This table holds 9 point defects in crystals that contain zinc. Its columns give the distance to the site's neighbours, gap between filled and empty levels and change in volume per atom. All values came from HSE06 calculations in the unnamed plane-wave code.

| crystal | crystal structure | defect | mean distance to neighbours (Å) | gap between filled and empty levels (eV) | change in volume (%) |
|---|---|---|---|---|---|
| Cu2ZnSnS4 | I-42m | 20% Hf | 2.41 | 1.51 | 0.1 |
| Cu2ZnSnSe4 | I-42m | Zr-doped, cell of 40 atoms | 2.55 | 1.01 | 0.2 |
| ZnGeAs2 | I-42d | Nb-doped, cell of 40 atoms | 2.50 | 1.16 | 0.7 |
| ZnS | P6_3mc | Ti-doped, cell of 48 atoms | 2.46 | 1.53 | 0.8 |
| ZnCu2GeS4 | Pmn2_1 | 25% Ga | 2.31 | 0.00 | 1.0 |
| Zn2AlCuTe4 | I-42m | In-doped, cell of 40 atoms | 2.79 | 2.01 | 1.0 |
| ZnCu2SiSe4 | Pmn2_1 | 25% Cd | 2.65 | 1.65 | 1.5 |
| Zn3P2 | P4_2/nmc | Sb-doped, cell of 40 atoms | 2.67 | 0.00 | 2.3 |
| ZnSnP2 | I-42d | 25% Te | 2.85 | 0.74 | 4.4 |

The change in volume per atom was largest for ZnSnP2 with 25% Te (4.4 %) and smallest for Cu2ZnSnS4 with 20% Hf (0.1 %). Change in volume per atom and distance to the site's neighbours tended to rise together. A larger change in volume per atom usually came with a larger distance to the site's neighbours. Compare ZnCu2GeS4 with 25% Ga with Zr-doped Cu2ZnSnSe4. The change in volume per atom of ZnCu2GeS4 with 25% Ga was 1.0 %, that of Zr-doped Cu2ZnSnSe4 was 0.2 %. The distance to the site's neighbours came to 2.31 Å and 2.55 Å. So the distance to the site's neighbours of ZnCu2GeS4 with 25% Ga was smaller, against the tendency. The 5 crystals that contain copper had a mean change in volume per atom of 0.8 %. The others averaged 2.0 %.